### Calculated Young's modulus and minimum optical phonon frequency for crystals with the Heusler structure

The table below lists the Young's modulus and minimum optical phonon frequency of 13 crystals with the Heusler structure, all calculated with PBEsol in the unnamed code.

```
crystal  Young's modulus (GPa)  min. optical phonon at Γ (cm⁻¹)
Al2CoAu                  89.06                            108.0
TmInFe2                  96.89                             68.8
Al2CoAg                 126.25                            129.5
RuWGe2                  131.96                             63.0
AlNi2W                  149.67                            152.4
LuMnRh2                 152.11                            151.4
TaNb2W                  162.93                            146.4
Al2CoCu                 184.50                            158.7
FeRu2Pb                 201.19                            162.7
AlCuRu2                 264.94                            154.8
AlFeCo2                 279.88                            248.8
Ta2IrW                  305.34                            138.8
VAlFe2                  368.56                            236.1
```

The minimum optical phonon frequency spans from 63.0 cm⁻¹ for RuWGe2 up to 248.8 cm⁻¹ for AlFeCo2. Crystals with a higher minimum optical phonon frequency tend to have a higher Young's modulus as well, though the trend is not strict. This does not hold for Al2CoCu and Ta2IrW: the minimum optical phonon frequency of Al2CoCu is higher (158.7 cm⁻¹ compared with 138.8 cm⁻¹), but its Young's modulus is lower, 184.50 GPa against 305.34 GPa. Splitting the table, the 7 crystals that contain aluminium come to a mean minimum optical phonon frequency of 169.8 cm⁻¹, and the others to 121.8 cm⁻¹.